We calculate the density and volume per atom of 8 crystals that contain selenium. We use PBEsol+D4 and run the calculations in GPAW. The table below shows the results. Mean atomic mass is a property of the formula. It is not an output of the calculations.

| crystal | density (g/cm³) | mean atomic mass (u) | volume per atom (Å³) |
|---|---|---|---|
| CrSe2 (CdI2 type) | 6.3 | 70 | 18.52 |
| Zn2SeS (P-4m2) | 4.9 | 60 | 20.33 |
| PtTeSe (P3m1) | 10.5 | 134 | 21.12 |
| SnSe (rock salt) | 6.4 | 99 | 25.52 |
| PbSe (rock salt) | 8.6 | 143 | 27.57 |
| TiSe (P4/nmm) | 5.0 | 63 | 21.09 |
| Cd2SeS (P3m1) | 5.4 | 84 | 25.78 |
| TiSe (NiAs type) | 6.5 | 63 | 16.24 |

The volume per atom ranges from 16.24 Å³ for TiSe (NiAs type) to 27.57 Å³ for PbSe. The table shows a trend. The volume per atom is usually larger in crystals whose mean atomic mass is higher. Cd2SeS has a mean atomic mass of 84 u and a volume per atom of 25.78 Å³. PtTeSe has a higher mean atomic mass, 134 u. Its volume per atom, 21.12 Å³, is nonetheless smaller. This pair goes against the trend.